Crystals that contain tin: calculated band gap and effective hole mass

In a series of VASP calculations with MS2, the band gap and effective hole mass were determined for 6 crystals that contain tin, and the table summarizes the outcome. All calculations start from crystal structures that had been relaxed beforehand with r2SCAN+rVV10.

<table>
<tr><th>crystal</th><th>band gap (eV)</th><th>hole mass (mₑ)</th></tr>
<tr><td>Sr2GeSnF8 (P4mm)</td><td>3.77</td><td>3.57</td></tr>
<tr><td>GeSnPb2F8 (P4mm)</td><td>3.43</td><td>2.51</td></tr>
<tr><td>NbSn2BiO6 (R3)</td><td>1.79</td><td>0.56</td></tr>
<tr><td>GeSnSeS (P2_1/m)</td><td>0.89</td><td>0.32</td></tr>
<tr><td>SnSe (Pnma)</td><td>0.70</td><td>0.30</td></tr>
<tr><td>Sn4TeSe2S (Pm)</td><td>0.49</td><td>0.75</td></tr>
</table>

The band gap spans a range from 0.49 eV for Sn4TeSe2S up to 3.77 eV for Sr2GeSnF8. As a rule, though not without exceptions, the crystals with a larger band gap are also those with a larger effective hole mass. One pair that departs from this trend is GeSnSeS and Sn4TeSe2S. Although the band gap of GeSnSeS is larger (0.89 eV compared with 0.49 eV), its effective hole mass of 0.32 mₑ is smaller than the 0.75 mₑ found for Sn4TeSe2S. Splitting the table into the 3 crystals that contain selenium and the rest, we obtain mean band gap values of 0.69 eV and 3.00 eV, respectively. It should be kept in mind that such calculations cannot tell whether each of these crystals can be made, and several are known only on paper.